This section collects the distance to the site's neighbours, density of states near the Fermi level and change in volume per atom of 10 point defects in crystals that contain arsenic. Every value was obtained from PBEsol calculations carried out in the unnamed plane-wave code.

<table>
<tr><th>crystal</th><th>crystal structure</th><th>defect</th><th>mean distance to neighbours (Å)</th><th>DOS within 0.4 eV of the Fermi level (states/eV per atom)</th><th>change in volume (%)</th></tr>
<tr><td>Cu3AsSe4</td><td>I-42m</td><td>Br-doped, cell of 32 atoms</td><td>2.607</td><td>0.42</td><td>0.8</td></tr>
<tr><td>GaIn3As2N2</td><td>P-4m2</td><td>12.5% Sn</td><td>2.584</td><td>0.25</td><td>1.8</td></tr>
<tr><td>ScIrAs</td><td>P-62m</td><td>16.7% S</td><td>2.587</td><td>0.43</td><td>-0.3</td></tr>
<tr><td>La3Pd3As4</td><td>I-43d</td><td>16.7% Zn</td><td>2.778</td><td>0.64</td><td>0.0</td></tr>
<tr><td>GaIn2AsN2</td><td>Imm2</td><td>Si-doped, cell of 30 atoms</td><td>2.459</td><td>0.11</td><td>3.3</td></tr>
<tr><td>LiMnAs</td><td>P4/nmm</td><td>Cu-doped, cell of 24 atoms</td><td>2.741</td><td>0.24</td><td>-1.7</td></tr>
<tr><td>Li5TiAs2N</td><td>P4/mmm</td><td>Sc-doped, cell of 36 atoms</td><td>2.102</td><td>0.22</td><td>2.8</td></tr>
<tr><td>ScMnAsO</td><td>P4/nmm</td><td>Cd-doped, cell of 32 atoms</td><td>2.419</td><td>0.40</td><td>2.1</td></tr>
<tr><td>Mg3Ni3As4</td><td>P-43m</td><td>Li-doped, cell of 30 atoms</td><td>2.730</td><td>0.42</td><td>-0.8</td></tr>
<tr><td>EuCd2As2</td><td>P-3m1</td><td>Ba-doped, cell of 30 atoms</td><td>3.179</td><td>0.50</td><td>2.0</td></tr>
</table>

On the whole, the density of states near the Fermi level follows the distance to the site's neighbours, with crystals of larger distance to the site's neighbours mostly showing a higher density of states near the Fermi level. The trend does not hold for every pair. For Cu-doped LiMnAs the distance to the site's neighbours is 2.741 Å, larger than the 2.587 Å of ScIrAs with 16.7% S, but the density of states near the Fermi level of Cu-doped LiMnAs is 0.24 states/eV per atom, which is lower than the 0.43 states/eV per atom found for ScIrAs with 16.7% S. Comparing Si-doped GaIn2AsN2 with Cd-doped ScMnAsO is instructive here: their distance to the site's neighbours differs only slightly, 2.459 Å against 2.419 Å, while their density of states near the Fermi level is clearly different, 0.11 states/eV per atom against 0.40 states/eV per atom. At 0.64 states/eV per atom, the density of states near the Fermi level of La3Pd3As4 with 16.7% Zn is highest among these crystals, and at 0.11 states/eV per atom, that of Si-doped GaIn2AsN2 is lowest.